For 8 films with (010) faces that contain silicon, the mean nearest-neighbour distance and surface energy were calculated with MACE-MPA-0, using MACE. The results are given in the following table.

| crystal | crystal structure | film | mean nearest-neighbour distance (Å) | surface energy (J/m²) |
|---|---|---|---|---|
| SiGeO4(010) | Cmmm | 9.2 Å | 1.8182 | 1.1 |
| TiSi(010) | Cmmm | 8.4 Å | 2.6062 | 1.2 |
| ZrHfCo4Si4(010) | C2/m | 3.7 Å | 2.3202 | 2.3 |
| PdSi(010) | Pnma | 5.2 Å | 2.4229 | 1.3 |
| TaWSi4(010) | Cmmm | 15.9 Å | 2.6029 | 2.0 |
| VCoSi(010) | Pnma | 8.8 Å | 2.3234 | 2.7 |
| ZnSiN2(010) | Pna2_1 | 12.5 Å | 1.8020 | 2.1 |
| Ni2SiGe(010) | Pmc2_1 | 5.8 Å | 2.2679 | 1.8 |

The mean nearest-neighbour distance did not follow the surface energy in any recognizable way among these crystals. The largest mean nearest-neighbour distance in the table was found for TiSi(010) (2.6062 Å), the smallest for ZnSiN2(010) (1.8020 Å).